Consider the 9 crystals with the zinc-blende structure in the table below, whose lattice parameter a, lattice thermal conductivity at 300 K and elastic constant C12 have been obtained from PET-MAD-S 1.6 calculations run in UPET.

| crystal | a (Å) | lattice thermal conductivity at 300 K (W/(m K)) | C12 (GPa) |
|---|---|---|---|
| HgTe | 6.579 | 1.45 | 35.3 |
| CdTe | 6.555 | 5.81 | 33.8 |
| MgSe | 5.955 | 26.55 | 40.4 |
| ZnTe | 6.110 | 28.69 | 36.8 |
| MgO | 4.567 | 111.36 | 107.9 |
| AlP | 5.476 | 116.21 | 58.4 |
| SiGe | 5.554 | 141.08 | 55.1 |
| GaN | 4.498 | 222.00 | 147.1 |
| SiC | 4.358 | 464.32 | 128.0 |

- Of all the crystals in the table, GaN has the highest elastic constant C12, 147.1 GPa, and CdTe the lowest, 33.8 GPa.
- The lattice parameter a and the elastic constant C12 tend to move in opposite directions: where the lattice parameter a is larger, the elastic constant C12 is usually lower.
- HgTe and CdTe go against this tendency. HgTe has the larger lattice parameter a (6.579 Å against 6.555 Å), yet its elastic constant C12 is higher: 35.3 GPa against 33.8 GPa.
- Consider ZnTe 36.8 GPa, CdTe 33.8 GPa, HgTe 35.3 GPa. Although one element simply moves down its group, the elastic constant C12 follows no steady trend.
- If we split the table, the 3 crystals that contain tellurium come to a mean elastic constant C12 of 35.3 GPa, and the remaining ones to 89.5 GPa.